Crystals of space group Imm2: formation energy, band gap, effective electron mass and effective hole mass

The table contains 10 crystals of space group Imm2 together with their formation energy, band gap, effective electron mass and effective hole mass, which were calculated with r2SCAN in VASP.

| crystal | formation energy (eV/atom) | band gap (eV) | electron mass (mₑ) | hole mass (mₑ) |
|---|---|---|---|---|
| Na2Bi2SO3 | -1.2245 | 1.856 | 0.7 | 1.18 |
| B3SbAsP | 0.0113 | 0.671 | 0.3 | 0.23 |
| LaSc3O6 | -3.7738 | 4.144 | 2.1 | 1.13 |
| Al2GaB2As5 | -0.2113 | 0.668 | 0.3 | 0.25 |
| Zn4Cd3O7 | -1.4287 | 0.436 | 0.1 | 0.29 |
| Ga5P4N | -0.4419 | 0.619 | 0.1 | 0.34 |
| ZnCd2Te2Se | -0.6076 | 1.049 | 0.1 | 0.22 |
| ZnSiO3 | -2.3222 | 3.253 | 0.4 | 1.05 |
| Lu4Cu4Se7S | -1.1925 | 1.514 | 0.3 | 1.27 |
| Si3Ge2 | 0.0120 | 0.591 | 0.3 | 0.18 |

At the top end, the band gap of LaSc3O6 was 4.144 eV. At the bottom end was Zn4Cd3O7, with a band gap of 0.436 eV. When the crystals were compared, those with a larger effective electron mass mostly also had a larger band gap.

The trend was broken by Si3Ge2 and ZnCd2Te2Se: although the effective electron mass of Si3Ge2 (0.3 mₑ) was larger than that of ZnCd2Te2Se (0.1 mₑ), its band gap (0.591 eV) was smaller than that of ZnCd2Te2Se (1.049 eV). For the 4 crystals that contain oxygen, the mean band gap came to 2.422 eV, compared with 0.852 eV for all the others.